## Crystals of space group P-3m1 that contain carbon compared by elastic constant C11 and volume per atom

Each row of the table belongs to one of 9 crystals of space group P-3m1 that contain carbon and shows its elastic constant C11 and volume per atom, as the unnamed code calculates them with r2SCAN.

```
crystal   C11 (GPa)  volume per atom (Å³)
VWC2          559.0                 9.946
LiAuB2C2      438.6                10.878
HfTa2C3       598.8                11.515
Hf2TiC3       498.1                11.727
ZrHf2CN2      503.4                12.057
TaNbC         461.3                13.968
Hf2PC         331.4                15.165
Zr2PC         300.6                15.743
Rb2PdC2        36.8                26.455
```

The volume per atom ranges from 9.946 Å³ for VWC2 to 26.455 Å³ for Rb2PdC2. In most cases, a crystal with a higher elastic constant C11 shows a smaller volume per atom. Compare ZrHf2CN2 with LiAuB2C2: the elastic constant C11 is 503.4 GPa for ZrHf2CN2 and 438.6 GPa for LiAuB2C2, while the volume per atom is 12.057 Å³ and 10.878 Å³. So the crystal with the higher elastic constant C11 here has the larger volume per atom.